**Maximum shift of a host atom, outward shift of the neighbours and density of states near the Fermi level of point defects in crystals that contain silicon**

This table collects calculated values for 14 point defects in crystals that contain silicon. The properties shown are maximum shift of a host atom, outward shift of the neighbours and density of states near the Fermi level, and every value comes from PBE calculations in VASP.

| crystal | crystal structure | defect | max. shift of a host atom (Å) | mean outward shift of neighbours (Å) | DOS within 0.4 eV of the Fermi level (states/eV per atom) |
|---|---|---|---|---|---|
| Si2Ge3C | P3m1 | C vacancy, cell of 23 atoms | 1.34 | -0.23 | 0.19 |
| Si4GeSn2C5 | Pm | Si vacancy (site 2 of 4), cell of 23 atoms | 0.41 | 0.26 | 0.15 |
| Si3C | P-4m2 | C vacancy, cell of 31 atoms | 0.33 | -0.07 | 0.21 |
| LaAu2Si2 | I4/mmm | La-on-Au antisite, cell of 25 atoms | 0.24 | 0.24 | 0.34 |
| SiGeSn2 | R3m | Si-on-Sn antisite (next to 1 Si and 3 Sn), cell of 28 atoms | 0.20 | -0.19 | 0.20 |
| PtSi | Pnma | Si vacancy, cell of 31 atoms | 0.16 | 0.00 | 0.25 |
| TiNbSi4 | F222 | Ti vacancy, cell of 35 atoms | 0.14 | -0.03 | 0.33 |
| PdPt3Si4 | Pm | Si vacancy (site 1 of 4), cell of 31 atoms | 0.13 | 0.00 | 0.24 |
| NbWSi4 | C2/m | W-on-Si antisite (next to 2 Nb, 5 Si and 3 W), cell of 36 atoms | 0.12 | 0.03 | 0.28 |
| PdSi | Pnma | Si vacancy, cell of 31 atoms | 0.10 | 0.01 | 0.27 |
| ZrTi3Si4 | Pm | Zr-on-Ti antisite (site 2 of 3), cell of 32 atoms | 0.07 | 0.05 | 0.40 |
| Ta2Si | I4/mcm | Si vacancy, cell of 23 atoms | 0.07 | -0.06 | 0.70 |
| Si4GeC3 | Cm | Si-on-Ge antisite, cell of 32 atoms | 0.03 | -0.03 | 0.12 |
| W3MoSi8 | Cmmm | Mo-on-W antisite (site 1 of 2), cell of 36 atoms | 0.00 | 0.00 | 0.13 |

- If we compare the maximum shift of a host atom with the outward shift of the neighbours, no clear pattern appears. Knowing one of them here does not tell us much about the other.
- It helps to compare groups. Among the 4 crystals that contain carbon, the maximum shift of a host atom averages 0.53 Å, whereas the remaining crystals average 0.12 Å.
- The maximum shift of a host atom spans a range from 0.00 Å for the Mo-on-W antisite in W3MoSi8 up to 1.34 Å for the C vacancy in Si2Ge3C. These are the smallest and largest values in the table.